### Shear modulus and bulk modulus for a set of crystals of four elements

This table holds 14 crystals of four elements. For each one it gives the shear modulus and bulk modulus, as calculated with SevenNet-0 in SevenNet 0.13.0.

\begin{tabular}{lrr}
\hline
crystal & shear modulus (GPa) & bulk modulus (GPa) \\
\hline
Rb2CdHgF6 (Fm-3m) & 16 & 50.5 \\
Ti4WCN4 (Imm2) & 106 & 277.8 \\
Ge3SnTe3Se (Cm) & 16 & 30.2 \\
NaLi4Ag3S4 (P-43m) & 13 & 45.3 \\
TiGe2SnO8 (Cmmm) & 102 & 190.1 \\
Ni3PtSiGe3 (Pm) & 31 & 138.7 \\
LiCoIrSi (P3m1) & 54 & 196.8 \\
ScGa2InO6 (Cm) & 54 & 131.9 \\
CoNiCuRh (Cm) & 60 & 204.7 \\
TiSi2SnO8 (Pm) & 122 & 238.9 \\
MnCo3Ni2Pt2 (C2/m) & 64 & 182.2 \\
TiNbSiGe (Pm) & 48 & 141.3 \\
ZrGe2SnO8 (P2/m) & 97 & 196.2 \\
AlCuSeS (Cc) & 26 & 68.3 \\
\hline
\end{tabular}

- As a rule, the bulk modulus is higher where the shear modulus is higher. The rule does not always hold.
- Compare TiGe2SnO8 and CoNiCuRh: shear modulus 102 GPa and 60 GPa, bulk modulus 190.1 GPa and 204.7 GPa. Here the crystal with the higher shear modulus has the lower bulk modulus, against the trend.
- A further case does not fit either. For MnCo3Ni2Pt2 the shear modulus is 64 GPa, and for LiCoIrSi it is 54 GPa. The shear modulus of MnCo3Ni2Pt2 is therefore higher. Its bulk modulus, however, is lower: 182.2 GPa for MnCo3Ni2Pt2 and 196.8 GPa for LiCoIrSi.
- The bulk modulus is highest for Ti4WCN4 (277.8 GPa) and lowest for Ge3SnTe3Se (30.2 GPa).
- Of the crystals here, 4 contain titanium. For them the mean bulk modulus is 212.0 GPa, against 124.5 GPa for the others.